This table lists the distance to the site's neighbours and gap between filled and empty levels of 19 tellurium-doped crystals, calculated with HSE06 in the unnamed plane-wave code.

```
crystal     crystal structure                             defect  mean distance to neighbours (Å)  gap between filled and empty levels (eV)
MgSe              zinc blende         Te-doped, cell of 54 atoms                           2.7381                                     3.420
ZnGeSb2                 I-42d         Te-doped, cell of 32 atoms                           2.7423                                     0.000
GeSe2                   I-42d         Te-doped, cell of 48 atoms                           2.5612                                     2.487
ZnIn2SnAs4              I-42m         Te-doped, cell of 32 atoms                           2.8415                                     0.000
WO3                    P6/mmm         Te-doped, cell of 24 atoms                           1.8972                                     1.823
SiO2                    I-42d         Te-doped, cell of 24 atoms                           1.9458                                     5.457
MgPSe3                      –  Te-doped, sheet, cell of 40 atoms                           2.4107                                     2.915
CdGeP2                  I-42d         Te-doped, cell of 40 atoms                           2.7732                                     1.380
Bi2SeO2                I4/mmm         Te-doped, cell of 25 atoms                           3.5798                                     0.954
CdSe                 wurtzite         Te-doped, cell of 36 atoms                           2.9604                                     1.028
CaF2                 fluorite         Te-doped, cell of 24 atoms                           2.5432                                     2.619
SnS2                    Fd-3m         Te-doped, cell of 48 atoms                           2.8487                                     1.701
Na2Ge3P3                 C2/m         Te-doped, cell of 48 atoms                           2.7018                                     0.000
ZnS                    P6_3mc         Te-doped, cell of 48 atoms                           2.5568                                     2.739
GaSb              zinc blende         Te-doped, cell of 32 atoms                           2.9870                                     0.000
GaCdSbSe                  R3m         Te-doped, cell of 52 atoms                           2.7954                                     0.000
HfO2                 P4_2/nmc         Te-doped, cell of 48 atoms                           2.1472                                     4.607
PbTiO3                   P4mm         Te-doped, cell of 40 atoms                           2.0634                                     3.251
ZnAg2SnS4               I-42m         Te-doped, cell of 32 atoms                           2.7237                                     0.983
```

With a distance to the site's neighbours of 2.7381 Å for Te-doped MgSe and 2.7018 Å for Te-doped Na2Ge3P3, the two are almost level, yet their values of gap between filled and empty levels differ clearly, at 3.420 eV and 0.000 eV. There is a general tendency here: the gap between filled and empty levels is mostly smaller where the distance to the site's neighbours is larger.

Te-doped SnS2 and Te-doped Na2Ge3P3 go against the trend. With 2.8487 Å against 2.7018 Å, Te-doped SnS2 has the larger distance to the site's neighbours, yet its gap between filled and empty levels of 1.701 eV is larger than the 0.000 eV of Te-doped Na2Ge3P3. Te-doped MgSe and Te-doped WO3 also go against the trend. Te-doped MgSe has the larger distance to the site's neighbours (2.7381 Å against 1.8972 Å), yet its gap between filled and empty levels is larger (3.420 eV against 1.823 eV). The 3 crystals that contain antimony have a mean gap between filled and empty levels of 0.000 eV, the others one of 2.210 eV.